The values in the table below are the maximum shift of a host atom and gap between filled and empty levels of 8 tantalum interstitials, calculated with PBEsol using VASP.

```
crystal     crystal structure                             defect  max. shift of a host atom (Å)  gap between filled and empty levels (eV)
TaNbP2                     Cm  Ta interstitial, cell of 25 atoms                           1.52                                      0.00
YTaO4                    P2/c  Ta interstitial, cell of 25 atoms                           0.26                                      0.00
Ba2LaTaO6                C2/m  Ta interstitial, cell of 31 atoms                           0.68                                      0.00
BaLi2Ta2O7             I4/mmm  Ta interstitial, cell of 25 atoms                           2.52                                      0.00
LuScTa2O8                  P2  Ta interstitial, cell of 25 atoms                           0.34                                      0.04
LaYTa2O8                   P2  Ta interstitial, cell of 25 atoms                           0.31                                      0.07
LiTaO3                    R-3  Ta interstitial, cell of 41 atoms                           2.00                                      0.08
LuYTa2O8                   C2  Ta interstitial, cell of 25 atoms                           0.29                                      0.14
```

Of all the crystals in the table, the Ta interstitial in BaLi2Ta2O7 has the largest maximum shift of a host atom, at 2.52 Å, while the Ta interstitial in YTaO4 has the smallest, at 0.26 Å. In this set of crystals, knowing the maximum shift of a host atom tells you little about the gap between filled and empty levels. If you separate out the 3 crystals that contain yttrium, their mean maximum shift of a host atom is 0.29 Å, against 1.41 Å for the remaining ones.